The ionisation energy, minimum direct gap and surface energy shown below were not measured but calculated, with r2SCAN in VASP, for 11 films that contain aluminium.

| crystal | crystal structure | film | ionisation energy (eV) | minimum direct gap (eV) | surface energy (J/m²) |
|---|---|---|---|---|---|
| Al2SbP(11-20) | P3m1 | 18.4 Å | 4.8 | 1.1 | 0.52 |
| AlIn2Sb3(100) | I-4m2 | 6.8 Å | 4.9 | 0.9 | 0.54 |
| AlGaInAs3(11-20) | P3m1 | 4.1 Å | 5.6 | 2.1 | 0.54 |
| GaAlSb2(010) | Pmc2_1 | 7.5 Å | 4.9 | 1.1 | 0.56 |
| AlGa4Sb2As3(11-20) | R3m | 8.3 Å | 5.1 | 1.4 | 0.58 |
| AlIn2SbAs2(100) | Imm2 | 6.5 Å | 5.1 | 0.9 | 0.61 |
| AlSb(110) | zinc blende | 11.0 Å | 5.1 | 1.5 | 0.66 |
| Al3Ga2P5(010) | Cm | 7.7 Å | 5.9 | 1.8 | 0.98 |
| Al3AsP2(010) | Imm2 | 11.8 Å | 5.7 | 2.0 | 1.04 |
| ScAlN2(010) | Pna2_1 | 3.4 Å | 4.5 | 2.5 | 1.73 |
| ScAl3N4(11-20) | P3m1 | 4.8 Å | 4.9 | 2.3 | 2.05 |

There is a clear trend between the surface energy and the minimum direct gap. On the whole, the crystals with a higher surface energy also show a larger minimum direct gap. An exception can be found in AlIn2SbAs2(100) and AlGaInAs3(11-20). With 0.61 J/m², AlIn2SbAs2(100) has a higher surface energy than AlGaInAs3(11-20) with 0.54 J/m², yet its minimum direct gap (0.9 eV) is smaller than the minimum direct gap of AlGaInAs3(11-20) (2.1 eV).